The table below lists the electron affinity, band gap and ionisation energy of 6 films with (10-10) faces. I calculated all values with HSE06 in VASP 6.6.1. The structures used here had already been relaxed with r2SCAN.

```
crystal      crystal structure              film  electron affinity (eV)  band gap (eV)  ionisation energy (eV)
GaSb(10-10)           wurtzite             7.5 Å                     3.8           1.15                    4.93
InN(10-10)            wurtzite             6.1 Å                     4.4           1.34                    5.71
AlAs(10-10)           wurtzite             6.9 Å                     3.5           2.31                    5.86
CdS(10-10)            wurtzite            10.7 Å                     4.1           2.46                    6.55
CdSe(10-10)           wurtzite             3.8 Å                     3.5           2.62                    6.15
SiC(10-10)            wurtzite  10.7 Å, H-capped                     1.8           3.72                    5.56
```

- Among these crystals, the band gap of SiC(10-10) is largest, at 3.72 eV, while that of GaSb(10-10) is smallest, at 1.15 eV.
- Crystals with a larger electron affinity mostly have a smaller band gap.
- One counterexample is InN(10-10) compared with GaSb(10-10). Its electron affinity is larger (4.4 eV versus 3.8 eV), while its band gap is larger (1.34 eV versus 1.15 eV).